## Table of calculated surface energy and mean nearest-neighbour distance: films that contain phosphorus

Listed below are the surface energy and mean nearest-neighbour distance of 16 films that contain phosphorus, as calculated with MACE-MPA-0 in MACE.

| crystal | crystal structure | film | surface energy (J/m²) | mean nearest-neighbour distance (Å) |
|---|---|---|---|---|
| InBP2(11-20) | P3m1 | 5.4 Å | 0.020 | 2.0758 |
| Li4PC2N3(110) | Amm2 | 6.0 Å | 0.242 | 1.5864 |
| In2SbP(11-20) | R-3m | 7.9 Å | 0.310 | 2.7585 |
| Ga2BiP(11-20) | R3m | 8.4 Å | 0.327 | 2.4735 |
| In5Bi2P3(100) | I-4m2 | 6.6 Å | 0.367 | 2.6347 |
| SrCd2SbP(11-20) | P3m1 | 4.5 Å | 0.489 | 2.7624 |
| GaIn2As2P(010) | Imm2 | 6.2 Å | 0.532 | 2.5270 |
| Ga5As4P(11-20) | R3m | 7.9 Å | 0.579 | 2.4319 |
| Al2Ga2AsP3(010) | Cm | 5.9 Å | 0.671 | 2.3460 |
| MgCu4P2(001) | P4_2/mnm | 3.7 Å | 0.704 | 2.3068 |
| Al5As2P3(100) | Imm2 | 7.9 Å | 0.740 | 2.3551 |
| EuZn2P2(11-20) | P-3m1 | 8.0 Å | 0.818 | 2.5373 |
| AlB2P3(110) | Cmc2_1 | 15.5 Å | 0.830 | 2.0186 |
| Ru2SbP(100) | Pmn2_1 | 6.3 Å | 1.205 | 2.3782 |
| LaCo2P2(101) | I4/mmm | 7.1 Å | 1.320 | 2.3418 |
| TaAsP(010) | C2/m | 6.7 Å | 1.587 | 2.4144 |

The mean nearest-neighbour distance and the surface energy do not appear to be related in any systematic way here. For Al2Ga2AsP3(010) and LaCo2P2(101), the mean nearest-neighbour distance is almost identical (2.3460 Å against 2.3418 Å), whereas the surface energy differs clearly (0.671 J/m² against 1.320 J/m²).